Calculated minimum direct gaps of crystals that contain aluminium

We calculated the minimum direct gaps of 17 crystals that contain aluminium with HSE06 in PySCF, and the table summarizes the results. We took the structures as relaxed with r2SCAN and did not relax them again. The mean atomic mass in the table is not a result of the calculations. It follows directly from the formula.

```
crystal             mean atomic mass (u)  minimum direct gap (eV)
AlIn2BN4 (Pm)                         40                      2.0
GaAl3N4 (P-4m2)                       26                      4.6
Al2SbAs (P-4m2)                       63                      1.4
Al2AsP (P-4m2)                        40                      2.2
InAlN2 (P-6m2)                        42                      2.4
Al4SbAs2P (I-4)                       51                      1.8
AlInSbP (Pmm2)                        74                      0.8
GaAlN2 (P3m1)                         31                      4.1
AlInAsP (Pmm2)                        62                      1.8
AlP (wurtzite)                        29                      3.3
AlAs (zinc blende)                    51                      2.9
Al3SbAs2 (I-4m2)                      59                      1.9
Al3AsPN (Imm2)                        33                      1.2
InAlSb2 (P3m1)                        96                      0.9
Al2AsP (Pmn2_1)                       40                      2.2
AlSb (wurtzite)                       74                      1.5
Al3InAs4 (P-43m)                      62                      2.1
```

Crystals with a higher mean atomic mass mostly have a smaller minimum direct gap, though this is a tendency and not a strict rule. Al3InAs4 and Al3AsPN go against this trend. Al3InAs4 has the higher mean atomic mass of the two (62 u against 33 u), yet its minimum direct gap (2.1 eV) is larger than that of Al3AsPN (1.2 eV). Another exception is found for AlAs and AlIn2BN4. With 51 u, AlAs has a higher mean atomic mass than AlIn2BN4 with 40 u, while the minimum direct gap of AlAs (2.9 eV) is larger than that of AlIn2BN4 (2.0 eV). These results do not establish that every crystal listed can be made. Some exist only as computed structures.